# Point defects in crystals that contain silicon and their maximum shift of a host atom and outward shift of the neighbours

The following table gives calculated values for the maximum shift of a host atom and outward shift of the neighbours of 11 point defects in crystals that contain silicon. All values come from r2SCAN+rVV10 calculations performed in the unnamed code.

```
crystal     crystal structure                                                defect  max. shift of a host atom (Å)  mean outward shift of neighbours (Å)
Ge2SiN4                   R3m             N vacancy (site 3 of 4), cell of 27 atoms                           0.03                                 0.009
GeSiC2                  P-6m2            C vacancy (next to 3 Si), cell of 35 atoms                           0.05                                −0.012
Tl2HgSiTe4              I-42m                          Hg vacancy, cell of 31 atoms                           0.17                                −0.022
Nb2Si3C5                 P3m1             C vacancy (site 2 of 5), cell of 39 atoms                           0.25                                −0.034
SiSnS4                  P-4m2     Si-on-S antisite (next to 2 Si), cell of 24 atoms                           0.07                                 0.001
Si9Sn                     R3m     Sn-on-Si antisite (site 9 of 9), cell of 30 atoms                           0.17                                 0.169
NiRuSiGe                 P2_1                   Si-on-Ru antisite, cell of 32 atoms                           0.31                                 0.002
Si4Ge5Sn                I-4m2            Ge vacancy (site 1 of 3), cell of 29 atoms                           2.41                                −0.635
Si3Ge                    P3m1  Si vacancy (next to 1 Ge and 3 Si), cell of 71 atoms                           0.29                                −0.141
SiGe              zinc blende                          Ge vacancy, cell of 53 atoms                           0.19                                −0.192
Si3Ge5Sn2                  C2                          Sn vacancy, cell of 29 atoms                           0.45                                −0.364
```

The extremes of the maximum shift of a host atom in this set are the Ge vacancy in Si4Ge5Sn, at 2.41 Å, and the N vacancy in Ge2SiN4, at 0.03 Å, the former being the largest and the latter the smallest. A larger outward shift of the neighbours is usually accompanied by a smaller maximum shift of a host atom in this table.

Not every pair follows the trend. The Si-on-Ru antisite in NiRuSiGe, whose outward shift of the neighbours is larger than that of the Hg vacancy in Tl2HgSiTe4 (0.002 Å versus −0.022 Å), has a maximum shift of a host atom of 0.31 Å, which is larger than the 0.17 Å found for the Hg vacancy in Tl2HgSiTe4. Averaged over the 4 crystals that contain tin, the maximum shift of a host atom is 0.78 Å. For the remaining crystals the average is 0.18 Å.